Here we gather the calculated entropy at 298 K, Grüneisen parameter, heat capacity at 300 K and c-axis product of resistivity and mean free path of 8 crystals that contain copper. Every value was obtained with PBEsol using VASP.

```
crystal   structure  entropy at 298 K (J/(K·mol of atoms))  Grüneisen parameter at 300 K  isobaric heat capacity at 300 K (J/(K·mol of atoms))  c-axis product of resistivity and mean free path (×10⁻¹⁶ Ω m²)
LuCu2Si2     I4/mmm                                  29.39                          1.73                                                    23                                                           16.37
TiCu         P4/nmm                                  29.70                          1.56                                                    24                                                           13.75
Ti2CuRu      P4/mmm                                  31.69                          1.87                                                    24                                                            7.86
CuRu        WC type                                  33.75                          2.33                                                    25                                                            5.92
AlCuPt2      P4/mmm                                  33.83                          2.27                                                    24                                                           16.18
YCu5         P6/mmm                                  34.68                          1.77                                                    25                                                            6.31
CuPt        WC type                                  37.20                          2.36                                                    25                                                           12.66
Cu3Pt2        P-3m1                                  39.23                          1.52                                                    25                                                           11.22
```

Of all the crystals in the table, LuCu2Si2 has the largest c-axis product of resistivity and mean free path, at 16.37 ×10⁻¹⁶ Ω m², whereas CuRu has the smallest c-axis product of resistivity and mean free path, at 5.92 ×10⁻¹⁶ Ω m². The table suggests that the c-axis product of resistivity and mean free path runs against the heat capacity at 300 K, so that a higher heat capacity at 300 K generally goes along with a smaller c-axis product of resistivity and mean free path. CuPt and Ti2CuRu run against this tendency. CuPt has the higher heat capacity at 300 K (25 J/(K·mol of atoms) against 24 J/(K·mol of atoms)), while its c-axis product of resistivity and mean free path of 12.66 ×10⁻¹⁶ Ω m² is larger than the 7.86 ×10⁻¹⁶ Ω m² of Ti2CuRu.